## Results for films that contain iron: net spin moment per atom and density of states near the Fermi level

The following table contains 6 films that contain iron. For each, the net spin moment per atom and density of states near the Fermi level were computed with PBE in GPAW 26.7.0.

```
crystal	crystal structure	film	net moment per atom (μB)	DOS within 0.2 eV of the Fermi level (states/eV per atom)
MnFeB8(110)	P2/m	7.5 Å	0.042	0.322
MnFeGe2(001)	P2_1	14.1 Å	0.983	0.641
FeNi(101)	P4/mmm	12.3 Å	1.665	0.812
GaFe3(111)	Cu3Au type	8.4 Å	1.798	0.930
FeCo(100)	C2/m	12.7 Å	2.264	0.935
Mn2Fe3(001)	–	7 Å, Mn at the surface	2.440	1.016
```

Sorted by density of states near the Fermi level, the crystals appear in exactly the same order as when sorted by net spin moment per atom. At the two ends of the range in net spin moment per atom are MnFeB8(110), with 0.042 μB, and Mn2Fe3(001), with 2.440 μB. The mean net spin moment per atom is 1.155 μB for the 3 crystals that contain manganese and 1.909 μB for all other crystals in the table.